## Work function and density of states near the Fermi level: values for single layers that contain selenium

The table below gives the work function and density of states near the Fermi level of 8 single layers that contain selenium, all calculated with r2SCAN in VASP. All structures used here had first been relaxed with PBE+D3(BJ).

| crystal | work function (eV) | DOS within 0.2 eV of the Fermi level (states/eV per atom) |
|---|---|---|
| ZrSnSe2S2 | 6.122 | 0.15 |
| TiSn2Se6 | 5.795 | 0.17 |
| TiSnSe4 | 5.782 | 0.18 |
| Hf2TiTe3Se3 | 4.952 | 0.20 |
| NbWSe4 | 5.475 | 0.53 |
| TaWSe2S2 | 5.722 | 0.54 |
| TaSe2 | 4.725 | 0.56 |
| NbSe2 | 5.649 | 0.86 |

Crystals with a larger work function tend to have a lower density of states near the Fermi level, although the relation is not strict. The tendency does not hold for TaWSe2S2 and Hf2TiTe3Se3. With a work function of 5.722 eV, TaWSe2S2 exceeds Hf2TiTe3Se3 (4.952 eV), while its density of states near the Fermi level of 0.54 states/eV per atom is higher than the 0.20 states/eV per atom of Hf2TiTe3Se3. The density of states near the Fermi level is highest for NbSe2 and lowest for ZrSnSe2S2, the two values being 0.86 states/eV per atom and 0.15 states/eV per atom. The 3 crystals that contain tin have a mean density of states near the Fermi level of 0.17 states/eV per atom, against 0.54 states/eV per atom for the others.